# Distance to the site's neighbours and density of states near the Fermi level for point defects in crystals that contain hafnium

The table lists 9 point defects in crystals that contain hafnium with their distance to the site's neighbours and density of states near the Fermi level, calculated with PBE in VASP.

| crystal | crystal structure | defect | mean distance to neighbours (Å) | DOS within 0.4 eV of the Fermi level (states/eV per atom) |
|---|---|---|---|---|
| ZrHfMo4 | F-43m | Ti-doped, cell of 24 atoms | 3.1635 | 0.6 |
| ZrHfTi2Si4 | Pm | 25% As | 2.7077 | 0.5 |
| HfTi3Si4 | Pm | Sc-doped, cell of 32 atoms | 2.7026 | 0.4 |
| Zr2HfTi2N5 | I4/mmm | 10% Cl | 3.0475 | 0.4 |
| ZrHf2Ti2N5 | I4/mmm | 20% O | 2.2623 | 0.4 |
| ZrHfTiN3 | P3m1 | Sc-doped, cell of 24 atoms | 2.2615 | 0.3 |
| Zr2HfN3 | I4/mmm | Ta-doped, cell of 30 atoms | 2.2765 | 0.3 |
| ZrHf2C2N | P3m1 | 25% Sn, +2.4% biaxial strain in the (0001) plane | 2.4035 | 0.2 |
| Ba2HfTaO6 | P4/mmm | 16.7% N | 2.1146 | 0.0 |

The density of states near the Fermi level of Ti-doped ZrHfMo4, 0.6 states/eV per atom, is the highest density of states near the Fermi level in the table. At the other end stands Ba2HfTaO6 with 16.7% N with 0.0 states/eV per atom. Crystals with a larger distance to the site's neighbours mostly have a higher density of states near the Fermi level as well. ZrHf2C2N with 25% Sn and ZrHf2Ti2N5 with 20% O run against this. ZrHf2C2N with 25% Sn has the larger distance to the site's neighbours (2.4035 Å against 2.2623 Å), but its density of states near the Fermi level, 0.2 states/eV per atom, is lower than the 0.4 states/eV per atom of ZrHf2Ti2N5 with 20% O.